# Calculated minimum direct gap and mean nearest-neighbour distance of crystals that contain silicon

We report the minimum direct gap and mean nearest-neighbour distance of 8 crystals that contain silicon, calculated at the LDA level with GPAW.

| crystal | structure | minimum direct gap (eV) | mean nearest-neighbour distance (Å) |
|---|---|---|---|
| TiSiO4 | F-43m | 4.4 | 1.65 |
| Si3N4 | P6_3/m | 4.4 | 1.73 |
| HfSiGeSnO8 | P-1 | 2.3 | 1.85 |
| MgBeSi2As4 | I-4 | 1.0 | 2.32 |
| Si3Ge | P-3m1 | 0.6 | 2.35 |
| TiSi3Ge4 | P-43m | 0.5 | 2.41 |
| SiGe5 | I-4m2 | 0.4 | 2.41 |
| Si2Sn | Imm2 | 0.6 | 2.42 |

Crystals with a larger mean nearest-neighbour distance tend to have a smaller minimum direct gap. An exception is Si2Sn, whose mean nearest-neighbour distance of 2.42 Å exceeds that of TiSi3Ge4 (2.41 Å), yet whose minimum direct gap (0.6 eV) is larger than that of TiSi3Ge4 (0.5 eV). The largest mean nearest-neighbour distance in the table belongs to Si2Sn (2.42 Å), the smallest to TiSiO4 (1.65 Å).